### Maximum zone-centre phonon frequency without LO shift, formation energy and mean nearest-neighbour distance across crystals that contain tellurium

What follows is a table of 11 crystals that contain tellurium, each given with its maximum zone-centre phonon frequency without LO shift, formation energy and mean nearest-neighbour distance. None of these figures was measured: they come from calculations with PET-OMat-S, carried out in UPET 0.3.1.

| crystal | structure | max. phonon at Γ, no LO shift (cm⁻¹) | formation energy (eV/atom) | mean nearest-neighbour distance (Å) |
|---|---|---|---|---|
| Bi2SbTe3 | P-3m1 | 113 | -0.035 | 3.212 |
| SrAg2Te2 | P-3m1 | 124 | -0.750 | 2.981 |
| InGeBiTe4 | I-4m2 | 149 | -0.072 | 2.966 |
| Ge3Te2Se | C2/m | 158 | -0.110 | 2.900 |
| MnPtTe2 | Imm2 | 181 | -0.171 | 2.796 |
| CrAgTe2 | P-3m1 | 186 | -0.131 | 2.842 |
| CaLuScTe2Se2 | P2/m | 233 | -1.598 | 2.818 |
| ZnHg2Te2S | P3m1 | 238 | -0.210 | 2.680 |
| Cd5TeSe2S2 | R3m | 268 | -0.576 | 2.637 |
| Hf4TeSe2S5 | Cm | 310 | -1.411 | 2.603 |
| Mg2HgTe2S | P3m1 | 332 | -0.743 | 2.661 |

Of all the entries, Bi2SbTe3 shows the largest mean nearest-neighbour distance and Hf4TeSe2S5 the smallest: 3.212 Å against 2.603 Å. A higher maximum zone-centre phonon frequency without LO shift usually goes along with a smaller mean nearest-neighbour distance, although the pattern is not strict. The tendency does not hold everywhere. For CrAgTe2, the maximum zone-centre phonon frequency without LO shift is 186 cm⁻¹, above the 181 cm⁻¹ of MnPtTe2, but the mean nearest-neighbour distance of CrAgTe2, 2.842 Å, is larger than that of MnPtTe2, 2.796 Å.